The following table holds volume per atom and density of 8 crystals that contain sulfur, as computed with PBE in VASP. Unlike the other columns, the mean atomic mass is read off the formula rather than computed.

```
crystal,structure,mean atomic mass (u),volume per atom (Å³),density (g/cm³)
Ba2TeS,R-3m,108.6,38.75,4.65
CdS5,I4/m,45.5,22.75,3.32
SbS3,Im-3m,54.5,20.83,4.34
MoS2,fluorite,53.4,17.52,5.06
In2SiS5,F-43m,52.3,35.93,2.42
CaS4,Pm-3m,33.7,20.01,2.79
Cd3HgS4,P3m1,83.3,26.15,5.29
Mg3BeS,Pm-3m,22.8,21.79,1.74
```

The density spans from 1.74 g/cm³ for Mg3BeS to 5.29 g/cm³ for Cd3HgS4. We see a general tendency for a higher mean atomic mass to go with a higher density.

Not every pair follows the pattern. For Ba2TeS and MoS2, the mean atomic masses are 108.6 u and 53.4 u, so Ba2TeS has the higher mean atomic mass, yet the densities are 4.65 g/cm³ and 5.06 g/cm³, and the density of Ba2TeS is the lower one. Ba2TeS has heavier atoms than MoS2 and still comes out less dense. Its atoms take up 38.75 Å³ each, against 17.52 Å³ in MoS2. Since density is mean atomic mass over volume per atom, the extra room decides the comparison.